Calculated effective hole mass, effective electron mass and band gap are given for 6 crystals that contain silicon. The calculations were done with r2SCAN in VASP. Before these calculations, the structures had been relaxed with LDA. Unlike the other columns, the mean atomic mass is taken from the formula. No calculation is needed for it.

| crystal | hole mass (mₑ) | mean atomic mass (u) | electron mass (mₑ) | band gap (eV) |
|---|---|---|---|---|
| ScInSi2O7 (C2) | 2.268 | 29.8 | 0.54 | 4.467 |
| Zn2SiGeP4 (I-4) | 0.271 | 44.4 | 0.48 | 1.313 |
| MgSiO3 (C2/m) | 2.453 | 20.1 | 0.44 | 5.553 |
| Si4GeC5 (R3m) | 0.505 | 24.5 | 0.30 | 1.524 |
| SiGe (R-3m) | 0.174 | 50.4 | 0.24 | 0.660 |
| In2Cd3SiO8 (Cm) | 2.067 | 51.6 | 0.18 | 0.602 |

In most cases, a higher mean atomic mass goes with a smaller band gap. Exceptions may occur. Against this tendency, the band gap of ScInSi2O7 (4.467 eV) is larger than that of Si4GeC5 (1.524 eV), although ScInSi2O7 has a higher mean atomic mass (29.8 u against 24.5 u). At the top of the range in band gap stands MgSiO3, with 5.553 eV. At the bottom stands In2Cd3SiO8, with 0.602 eV.